For 14 crystals of the CdI2 type we calculated the lattice parameter c and maximum zone-centre phonon frequency without LO shift with r2SCAN in VASP, and the results are in the table below.

```
crystal  c (Å)  max. phonon at Γ, no LO shift (cm⁻¹)
Cr2C     4.228                                707.53
Mo2C     4.650                                596.12
Nb2N     4.859                                526.16
Ta2C     4.946                                650.42
CaSi2    4.950                                437.64
Nb2C     4.981                                614.74
SrSi2    5.160                                416.64
PdTe2    5.251                                178.80
BaSi2    5.378                                402.63
BaPb2    5.429                                106.23
Al2Ni    6.055                                371.32
Al2Cu    6.202                                355.89
Co2Ag    6.515                                260.46
Al2Cd    7.378                                281.49
```

- The maximum zone-centre phonon frequency without LO shift ranges from 106.23 cm⁻¹ for BaPb2 up to 707.53 cm⁻¹ for Cr2C.
- There is a rough trend that the lattice parameter c is smaller where the maximum zone-centre phonon frequency without LO shift is higher.
- Al2Ni and PdTe2 go the other way. Although the maximum zone-centre phonon frequency without LO shift of Al2Ni (371.32 cm⁻¹) is higher than that of PdTe2 (178.80 cm⁻¹), the lattice parameter c of Al2Ni (6.055 Å) is larger than that of PdTe2 (5.251 Å).
- The 4 crystals that contain carbon have a mean maximum zone-centre phonon frequency without LO shift of 642.20 cm⁻¹, the others one of 333.73 cm⁻¹.